The table lists the density and volume per atom of 8 crystals of four elements, calculated with PET-MAD-S 1.6+D3(BJ) in UPET. Unlike the other columns, the mean atomic mass follows directly from the formula.

```json
[
  {"crystal": "MgZn2CdSe4", "structure": "Pm", "density (g/cm³)": 4.9, "mean atomic mass (u)": 73, "volume per atom (Å³)": 24.564},
  {"crystal": "YGa3In2N6", "structure": "P3m1", "density (g/cm³)": 6.2, "mean atomic mass (u)": 51, "volume per atom (Å³)": 13.752},
  {"crystal": "YAl2InN4", "structure": "Pmm2", "density (g/cm³)": 6.0, "mean atomic mass (u)": 39, "volume per atom (Å³)": 10.864},
  {"crystal": "WMoSe3S", "structure": "P3m1", "density (g/cm³)": 7.6, "mean atomic mass (u)": 91, "volume per atom (Å³)": 19.920},
  {"crystal": "Cu6Hg3As4S12", "structure": "R3", "density (g/cm³)": 5.5, "mean atomic mass (u)": 67, "volume per atom (Å³)": 20.034},
  {"crystal": "Al2GaInSe6", "structure": "Cm", "density (g/cm³)": 4.3, "mean atomic mass (u)": 71, "volume per atom (Å³)": 27.208},
  {"crystal": "GaIn3As3P", "structure": "Pm", "density (g/cm³)": 5.4, "mean atomic mass (u)": 84, "volume per atom (Å³)": 25.885},
  {"crystal": "LaBiS2O", "structure": "P4/nmm", "density (g/cm³)": 6.3, "mean atomic mass (u)": 86, "volume per atom (Å³)": 22.407}
]
```

The volume per atom ranges from 10.864 Å³ for YAl2InN4 to 27.208 Å³ for Al2GaInSe6. Crystals with a higher density tend to have a smaller volume per atom. The tendency does not hold for WMoSe3S and YAl2InN4. The density of WMoSe3S is higher, 7.6 g/cm³ against 6.0 g/cm³, but its volume per atom, 19.920 Å³, is larger than that of YAl2InN4, 10.864 Å³. Although the atoms of WMoSe3S take up more room than those of YAl2InN4, WMoSe3S has the higher density. Its atoms are heavier on average, 91 u against 39 u, and this accounts for the difference. The mean volume per atom is 23.897 Å³ among the 3 crystals that contain selenium and 18.588 Å³ among the others. It is not clear from such calculations that all of these crystals can be made, and some of them are purely hypothetical.